For 15 crystals of space group P2_1/m that contain tin, I calculated the density, mean nearest-neighbour distance and band gap with r2SCAN in VASP. The results are in the table below. The mean atomic mass is simply derived from the formula and is not a calculated result.

| crystal | density (g/cm³) | mean nearest-neighbour distance (Å) | mean atomic mass (u) | band gap (eV) |
|---|---|---|---|---|
| Ag2PdSn | 10.3 | 2.81 | 110 | 0.000 |
| Cu2PdSn | 9.9 | 2.62 | 88 | 0.000 |
| CuAg2Sn | 9.5 | 2.75 | 99 | 0.000 |
| HfSnO4 | 8.6 | 2.03 | 60 | 3.554 |
| SnPb2S3 | 6.7 | 2.79 | 105 | 0.733 |
| CdSnO2 | 6.4 | 2.12 | 66 | 0.744 |
| Ge2SnN4 | 5.5 | 1.86 | 46 | 1.603 |
| Ge3Sn | 5.4 | 2.52 | 84 | 0.000 |
| GeSn2As4 | 4.7 | 2.54 | 87 | 0.000 |
| MgSnO2 | 4.5 | 2.03 | 44 | 2.141 |
| Si2SnN4 | 4.5 | 1.77 | 33 | 2.715 |
| SnSO3 | 4.2 | 1.68 | 40 | 3.294 |
| GeSn2P4 | 3.8 | 2.42 | 62 | 0.000 |
| Si3Sn | 3.6 | 2.42 | 51 | 0.000 |
| Si5Sn | 3.2 | 2.38 | 43 | 0.406 |

The band gap is 0.733 eV for SnPb2S3 and 0.744 eV for CdSnO2, practically the same. The mean nearest-neighbour distance, by contrast, is 2.79 Å and 2.12 Å respectively. Crystals with a larger band gap tend, on the whole, to have a smaller mean nearest-neighbour distance. This does not hold for SnPb2S3 and GeSn2P4. The band gap of SnPb2S3 is larger, at 0.733 eV against 0.000 eV, but its mean nearest-neighbour distance is larger, at 2.79 Å against 2.42 Å. The 4 crystals that contain oxygen have a mean band gap of 2.433 eV, the others one of 0.496 eV.